Using VASP with r2SCAN, minimum direct gap and effective electron mass were computed for 14 crystals that contain copper, and these values make up the table below. Structural relaxation was not part of these runs: it had been done before with PBE. Only the mean atomic mass was obtained without calculation, simply from the formula.

| crystal | mean atomic mass (u) | minimum direct gap (eV) | electron mass (mₑ) |
|---|---|---|---|
| Cu5Br4Cl (I4/mmm) | 67.28 | 1.53 | 0.218 |
| Zn2AlCuSe4 (I-42m) | 67.15 | 1.28 | 0.130 |
| Cu6Hg3As4S12 (R3) | 66.70 | 0.45 | 0.121 |
| NaLi2HfCuSe4 (P-42m) | 66.09 | 2.77 | 0.875 |
| CuSbS2 (C2/c) | 62.36 | 1.31 | 0.647 |
| CuAgCl2 (P3m1) | 60.58 | 0.58 | 0.265 |
| CuSbSO (R3m) | 58.34 | 1.58 | 0.595 |
| CoCuSeO (R3m) | 54.36 | 1.17 | 0.573 |
| InCu7O4 (P2/m) | 51.97 | 0.86 | 0.210 |
| NaLi2TiCuSe4 (P-42m) | 51.57 | 2.07 | 1.246 |
| AlInCu2O4 (Imm2) | 41.61 | 1.30 | 0.536 |
| AlGaCu2O4 (P2/m) | 35.97 | 1.63 | 0.559 |
| AlGaCu2O4 (P-3m1) | 35.97 | 2.38 | 0.539 |
| ScAlCu2O4 (P-3m1) | 32.88 | 2.59 | 0.609 |

Reading down the column, NaLi2TiCuSe4 has the largest effective electron mass, 1.246 mₑ, and Cu6Hg3As4S12 the smallest, 0.121 mₑ. Next, set minimum direct gap against effective electron mass. On the whole, the crystals with a larger minimum direct gap are those with a larger effective electron mass. Compare AlGaCu2O4 (P-3m1) with CuSbS2. With 2.38 eV against 1.31 eV, AlGaCu2O4 (P-3m1) has the larger minimum direct gap, and still its effective electron mass is smaller: 0.539 mₑ against 0.647 mₑ. If only the 4 crystals that contain selenium are taken, the mean effective electron mass is 0.706 mₑ. Without them it is 0.430 mₑ.